Overview of the distance to the site's neighbours, change in volume per atom, maximum gap near the Fermi level and maximum atomic spin moment of point defects in crystals that contain aluminium

This table gives the distance to the site's neighbours, change in volume per atom, maximum gap near the Fermi level and maximum atomic spin moment of 6 point defects in crystals that contain aluminium. All values were calculated with PBEsol using VASP.

| crystal | crystal structure | defect | mean distance to neighbours (Å) | change in volume (%) | max. gap near the Fermi level (eV) | max. spin moment of an atom (μB) |
|---|---|---|---|---|---|---|
| KAlSiO4 | P31c | Ga-doped, cell of 42 atoms | 1.8221 | 2.3 | 4.33 | 0.16 |
| Al3InO6 | Cm | 8.33% N | 2.0542 | 1.2 | 2.54 | 0.40 |
| Al5GaN6 | P31m | 5.56% C | 1.9591 | 1.0 | 3.23 | 0.27 |
| AlN | wurtzite | C-doped, cell of 36 atoms | 1.9564 | 1.0 | 3.33 | 0.28 |
| LaY2AlO6 | R3 | 8.33% N | 2.2391 | 0.7 | 2.80 | 0.48 |
| ScAl3O6 | R3 | Ge-doped, cell of 40 atoms | 2.1128 | 0.0 | 2.92 | 0.33 |

In this set, the distance to the site's neighbours is largest for LaY2AlO6 with 8.33% N and smallest for Ga-doped KAlSiO4. In general, the distance to the site's neighbours is larger where the maximum atomic spin moment is larger, though not in every case. For Al3InO6 with 8.33% N and Ge-doped ScAl3O6, the trend is reversed: Al3InO6 with 8.33% N has the larger maximum atomic spin moment of the two (0.40 μB and 0.33 μB), but the distance to the site's neighbours of Al3InO6 with 8.33% N (2.0542 Å) is smaller than that of Ge-doped ScAl3O6 (2.1128 Å).